Data set on crystals that contain gold, with densities of states near the Fermi level

PBEsol calculations in GPAW gave the densities of states near the Fermi level listed here for 9 crystals that contain gold. Relaxation of the structures had been done with PBE, ahead of the calculations listed here. The mean atomic mass was derived from the formula alone.

| crystal | structure | DOS within 0.2 eV of the Fermi level (states/eV per atom) | mean atomic mass (u) |
|---|---|---|---|
| Au3Bi2 | P-3m1 | 0.48 | 201.8 |
| AuBi8Sb | C222 | 0.58 | 199.1 |
| AgAu5 | P2/m | 0.27 | 182.1 |
| MgAu4Sn | F-43m | 0.36 | 155.1 |
| InAu2PdSn | P3m1 | 0.32 | 146.8 |
| In3Au | P4/mmm | 0.42 | 135.4 |
| CuAuSn2 | P-6m2 | 0.35 | 124.5 |
| In8AuSb | C222 | 0.48 | 123.7 |
| Fe2Co3Au3 | Pmmm | 0.85 | 109.9 |

The highest density of states near the Fermi level was found for Fe2Co3Au3, at 0.85 states/eV per atom. The lowest density of states near the Fermi level was that of AgAu5, at 0.27 states/eV per atom. The density of states near the Fermi level and the mean atomic mass did not follow each other in any clear way here. Of the crystals listed, 3 contain tin. Their mean density of states near the Fermi level was 0.34 states/eV per atom, that of the others 0.51 states/eV per atom.